**Computed minimum direct gap, electron affinity, mean nearest-neighbour distance and ionisation energy for films with (11-20) faces that contain sulfur**

We report here the minimum direct gap, electron affinity, mean nearest-neighbour distance and ionisation energy of 17 films with (11-20) faces that contain sulfur, each calculated with PBEsol in Quantum ESPRESSO.

| crystal | crystal structure | film | minimum direct gap (eV) | electron affinity (eV) | mean nearest-neighbour distance (Å) | ionisation energy (eV) |
|---|---|---|---|---|---|---|
| BeCdSeS(11-20) | R3m | 7.7 Å | 2.3 | 3.80 | 2.1887 | 6.05 |
| CdZnS2(11-20) | R3m | 9.9 Å | 1.9 | 4.11 | 2.3388 | 5.96 |
| Zn3Cd2SeS4(11-20) | R3m | 7.9 Å | 1.9 | 4.07 | 2.3470 | 5.95 |
| Cd2SeS(11-20) | P3m1 | 6.3 Å | 1.9 | 4.08 | 2.5069 | 5.94 |
| Zn2SeS(11-20) | R3m | 5.8 Å | 2.2 | 3.71 | 2.3011 | 5.82 |
| CdHgS2(11-20) | R3m | 6.2 Å | 1.3 | 4.43 | 2.4723 | 5.69 |
| MgHg2SeS2(11-20) | P3m1 | 6.3 Å | 1.3 | 4.29 | 2.4760 | 5.63 |
| Hg2SeS(11-20) | P3m1 | 4.3 Å | 1.4 | 4.10 | 2.4623 | 5.53 |
| Cd5Te4S(11-20) | R3m | 4.5 Å | 2.0 | 3.49 | 2.6595 | 5.47 |
| ZnIn4P4S(11-20) | R3m | 6.2 Å | 0.7 | 4.64 | 2.4494 | 5.26 |
| Hg2TeS(11-20) | R3m | 6.6 Å | 0.7 | 4.47 | 2.5719 | 5.21 |
| In2CS(11-20) | R3m | 7.6 Å | 0.7 | 4.38 | 2.2308 | 4.96 |
| Na2BiSbS4(11-20) | – | 8 Å, Sb at the surface | 1.9 | 3.14 | 2.5854 | 4.83 |
| Pb2TeS(11-20) | R-3m | 4.4 Å | 1.6 | 3.34 | 2.7811 | 4.82 |
| Sn5Se4S(11-20) | R-3m | 4.2 Å | 1.2 | 3.64 | 2.7058 | 4.82 |
| NaBiS2(11-20) | – | 8 Å, Bi at the surface | 1.9 | 3.03 | 2.6275 | 4.80 |
| Ca3SeS2(11-20) | P-6m2 | 8.0 Å | 2.3 | 2.44 | 2.6997 | 4.63 |

Across the table, mean nearest-neighbour distance and ionisation energy broadly move in opposite directions. For Cd2SeS(11-20) and In2CS(11-20), the trend does not hold: the mean nearest-neighbour distance is 2.5069 Å for Cd2SeS(11-20) and 2.2308 Å for In2CS(11-20), whereas the ionisation energy is 5.94 eV and 4.96 eV, respectively, so the ionisation energy of Cd2SeS(11-20) is higher.